# Net spin moment per atom and band gap on the k-point mesh for a set of crystals of space group Cm

The table below lists the net spin moment per atom and band gap on the k-point mesh of 19 crystals of space group Cm, calculated with PBE+U in VASP 6.6.1. Gaps under 0.1 eV are given as zero.

| crystal | net moment per atom (μB) | gap on the k-point mesh (eV) |
|---|---|---|
| Ta2MnO7 | 0.09 | 0.00 |
| Li4Mn5Fe3O16 | 1.11 | 0.42 |
| Ba5CoPb3O12 | 0.14 | 0.48 |
| Rb3ZnCo2F9 | 0.40 | 3.34 |
| CsNi2As6O18 | 0.11 | 0.00 |
| Sr3CaMn2O6 | 0.67 | 0.00 |
| Ta6FePb2O18 | 0.15 | 3.12 |
| LiV6O15 | 0.04 | 0.28 |
| Sr3V2AlO9 | 0.07 | 0.78 |
| Na6Li2Ni5O10 | 0.09 | 1.05 |
| LiV2Bi3O8 | 0.29 | 1.21 |
| FeAuO3 | 0.01 | 0.00 |
| Li8Co2Cu3O10 | 0.04 | 0.61 |
| Zn3FeBiO6 | 0.00 | 0.92 |
| Mn6CrBiO12 | 1.35 | 0.00 |
| NaTi3MnO8 | 0.31 | 0.83 |
| CsTiCoO4 | 0.00 | 1.52 |
| Na8V2Cu3O10 | 0.30 | 0.16 |
| LiFe2P2O8 | 0.00 | 1.94 |

For the 5 entries that contain manganese, the mean net spin moment per atom comes to 0.71 μB. For the rest it is 0.12 μB. Band gap on the k-point mesh and net spin moment per atom do not appear to be related in any clear way here.